### Density of states near the Fermi level and work function in films that contain nickel, computed values

Calculated values only: density of states near the Fermi level and work function of 17 films that contain nickel, obtained with VASP at the r2SCAN+rVV10 level. Geometries come from an earlier relaxation with PBEsol.

```
crystal             crystal structure                    film  DOS within 0.2 eV of the Fermi level (states/eV per atom)  work function (eV)
VNi2(001)                        Immm                   3.8 Å                                                        1.8                 5.0
FeNi(110)                      P4/mmm                   3.5 Å                                                        0.9                 4.6
LaZnNi(10-10)                   P-62m                   6.2 Å                                                        0.9                 2.7
NbNi3(100)                       Pmmn                   4.2 Å                                                        0.8                 4.9
NiSi(100)                        Pnma                   5.1 Å                                                        0.7                 5.0
Ni3S2(0001)                       R32                  14.0 Å                                                        0.7                 5.4
LaYNi4Si4(100)                      –   8 Å, Y at the surface                                                        0.6                 4.4
Ni6Cu2AuSn3(10-10)              P-3m1                   3.6 Å                                                        0.6                 4.5
LaNi2Ge2(100)                  I4/mmm                   8.3 Å                                                        0.6                 4.0
Al2NiAg(11-20)                   R-3m                   7.0 Å                                                        0.6                 4.5
TiNiSi2(100)                   Pmn2_1                   3.8 Å                                                        0.5                 4.6
Al4Ni3Pt(110)                  P4/mmm                  10.2 Å                                                        0.4                 4.9
Al6Ni5Cu(010)                    Cmmm                  18.3 Å                                                        0.4                 4.9
SrNi2Ge2(101)                  I4/mmm                   3.8 Å                                                        0.4                 4.7
Al5Ni2(100)                      C2/m                   8.9 Å                                                        0.3                 4.1
Al2Ni(100)                          –  8 Å, Al at the surface                                                        0.3                 4.7
CoNiSi4(100)                     C2/m                  18.5 Å                                                        0.2                 5.1
```

No clear relation between density of states near the Fermi level and work function shows up in this table. At 5.4 eV, the work function of Ni3S2(0001) is the largest in the set, while LaZnNi(10-10) sits at the bottom with 2.7 eV. Splitting the table, the 3 crystals that contain lanthanum give a mean work function of 3.7 eV, and the remaining ones 4.8 eV.